The table below lists the density and elastic constant C11 of 6 crystals that contain tin, all calculated with PBEsol in GPAW.

```
crystal    structure  density (g/cm³)  C11 (GPa)
ZnSnAs2        I-42d            5.543         89
SnPb2Se3       P-3m1            7.725         92
CeSn3     Cu3Au type            8.281        110
MoSnSe4          I-4            4.970         22
SnO2          P3_221            5.061         14
LiAlPtSn       F-43m            8.990        124
```

Across the table, the elastic constant C11 ranges from 14 GPa for SnO2 to 124 GPa for LiAlPtSn. There is a general tendency for the elastic constant C11 to be higher where the density is higher. Compared with MoSnSe4, SnO2 has a higher density (5.061 g/cm³ vs. 4.970 g/cm³) and still a lower elastic constant C11 (14 GPa vs. 22 GPa), contrary to the trend.